Calculated change in volume per atom, maximum gap near the Fermi level and distance to the site's neighbours for point defects in crystals that contain phosphorus

The change in volume per atom, maximum gap near the Fermi level and distance to the site's neighbours given below were computed for 6 point defects in crystals that contain phosphorus at the PBE+D3(BJ) level, with the unnamed plane-wave code used for all runs.

```
crystal    crystal structure                                                                defect  change in volume (%)  max. gap near the Fermi level (eV)  mean distance to neighbours (Å)
ZrPCl                   P3m1  Se-doped, +2.4% biaxial strain in the (0001) plane, cell of 27 atoms                 -1.35                                 1.4                            2.729
SnSbPS6                   R3                                            Ga-doped, cell of 36 atoms                 -2.11                                 0.7                            2.513
Al2PBrCl2               P2/m                                            Ti-doped, cell of 24 atoms                  0.33                                 0.8                            2.416
AgBiP2Se6                R-3                                            As-doped, cell of 40 atoms                 -0.36                                 0.7                            2.289
AsPO4                   Pnma                                            Si-doped, cell of 48 atoms                  0.86                                 4.5                            1.638
AlB2PN2                   Cm                                                               12.5% O                 -3.79                                 0.6                            1.423
```

A larger change in volume per atom mostly goes together with a larger maximum gap near the Fermi level in this table. A counterexample is given by Ti-doped Al2PBrCl2 and Se-doped ZrPCl. Although Ti-doped Al2PBrCl2 has the larger change in volume per atom (0.33 % against -1.35 %), a smaller maximum gap near the Fermi level is obtained for it (0.8 eV against 1.4 eV). The largest maximum gap near the Fermi level in the table is found for Si-doped AsPO4 (4.5 eV), and the smallest maximum gap near the Fermi level for AlB2PN2 with 12.5% O (0.6 eV).